# Crystals of space group I4mm that contain germanium: Fermi velocity and c-axis product of resistivity and mean free path

Here we look at 6 crystals of space group I4mm that contain germanium. Their Fermi velocity and c-axis product of resistivity and mean free path were calculated with PBEsol, using the unnamed code, and are collected in the table.

```
crystal  mean Fermi velocity (×10⁵ m/s)  c-axis product of resistivity and mean free path (×10⁻¹⁶ Ω m²)
WSiGe                               5.0                                                            34.8
TaSiGe                              7.9                                                            16.0
VSiGe                               4.9                                                            14.8
TiWGe                               3.4                                                            14.7
TaWGe                               4.7                                                             5.9
VWGe                                3.4                                                             5.7
```

A mean Fermi velocity of 5.9 ×10⁵ m/s is found for the 3 crystals that contain silicon, and one of 3.8 ×10⁵ m/s for the rest. As a rule, the c-axis product of resistivity and mean free path and the Fermi velocity rise together here, although the rule need not hold for every pair. Check WSiGe and TaSiGe for yourself. WSiGe has the larger c-axis product of resistivity and mean free path (34.8 ×10⁻¹⁶ Ω m², against 16.0 ×10⁻¹⁶ Ω m² for TaSiGe), yet its Fermi velocity (5.0 ×10⁵ m/s) is lower than that of TaSiGe (7.9 ×10⁵ m/s).